## Crystals that contain indium and their calculated maximum atomic spin moment and degree of spin polarisation near the Fermi level

Calculated maximum atomic spin moment and degree of spin polarisation near the Fermi level for 12 crystals that contain indium are given in the table. The calculations used WC as implemented in FLEUR. The geometries used here come from an earlier relaxation with PBEsol.

```
crystal      structure  max. spin moment of an atom (μB)  degree of spin polarisation (%)
YIn2Ru3         P6/mmm                             0.573                               20
Mn6ZnInC2       P4/mmm                             1.728                               42
VInO3              R3c                             1.606                               97
Ce3InO           Pm-3m                             0.387                               22
MnInNiRh          Pmmm                             3.641                                7
In4Mo             Immm                             0.895                                3
Co3InN           Pm-3m                             0.861                               29
GdInPt4          F-43m                             6.904                                1
V3InN4           Pm-3m                             1.040                               60
Li4In2CoAg         R3m                             0.502                               23
Mn3InC           Pm-3m                             1.373                               38
Ce3In       Cu3Au type                             0.547                               32
```

In this set of crystals, the degree of spin polarisation near the Fermi level and the maximum atomic spin moment do not appear to be related in any clear way. The highest degree of spin polarisation near the Fermi level in the table belongs to VInO3 (97 %), and the lowest to GdInPt4 (1 %).